## Computed band gap and formation energy, crystals of space group Cm

Calculations with PBE in VASP gave the band gap and formation energy of the 10 crystals of space group Cm in this table.

| crystal | band gap (eV) | formation energy (eV/atom) |
|---|---|---|
| Ta4AsP3 | 0.00 | -0.84 |
| Pd5Pt3Si8 | 0.00 | -0.60 |
| Ta5NbC3 | 0.00 | -0.60 |
| Al5GaP6 | 1.85 | -0.59 |
| GaIn5As6 | 0.00 | -0.25 |
| Mn2PI | 0.34 | -0.23 |
| HfGeSn2P4 | 0.45 | -0.07 |
| Ge9Sn | 0.00 | 0.02 |
| SiGe4Sn3C2 | 0.00 | 0.47 |
| Si4Sn5C3 | 0.00 | 0.51 |

Across this table, band gap and formation energy vary without a clear connection. The 4 crystals that contain tin have a mean formation energy of 0.23 eV/atom, the others one of -0.52 eV/atom. Calculated with PBE, a band gap is usually smaller than the measured one.